# Computed mean nearest-neighbour distance, band gap, ionisation energy and surface energy for films that contain phosphorus

The table below collects the mean nearest-neighbour distance, band gap, ionisation energy and surface energy for 9 films that contain phosphorus, computed with PBEsol in VASP 6.6.1.

```
crystal           crystal structure    film  mean nearest-neighbour distance (Å)  band gap (eV)  ionisation energy (eV)  surface energy (J/m²)
Ga5As4P(11-20)                  R3m   6.0 Å                               2.4126          0.176                   5.079                  0.754
GaIn4As4P(11-20)                R3m   6.3 Å                               2.5431          0.385                   5.014                  0.605
In2AsP(11-20)                   R3m   6.3 Å                               2.5578          0.451                   5.064                  0.639
Al3AsPN(11-20)                 P3m1   5.5 Å                               2.1123          0.584                   5.237                  0.651
Ga3AsP2(100)                 Cmc2_1   5.8 Å                               2.3394          0.943                   5.522                  0.796
InP(110)                zinc blende  16.6 Å                               2.5301          0.966                   5.176                  0.684
AlP(10-10)                 wurtzite  13.4 Å                               2.3337          1.653                   5.695                  0.868
ZnAlPS(11-20)                   R3m  17.2 Å                               2.3042          1.751                   5.805                  0.752
AlInP2(11-20)                  P3m1   4.0 Å                               2.3511          2.024                   5.784                  0.628
```

As a rough rule in this table, a higher ionisation energy goes along with a larger band gap, with some exceptions. Take Ga5As4P(11-20) and GaIn4As4P(11-20), though. The ionisation energy of Ga5As4P(11-20) is higher, 5.079 eV to 5.014 eV, but its band gap, at 0.176 eV, is smaller than the 0.385 eV of GaIn4As4P(11-20).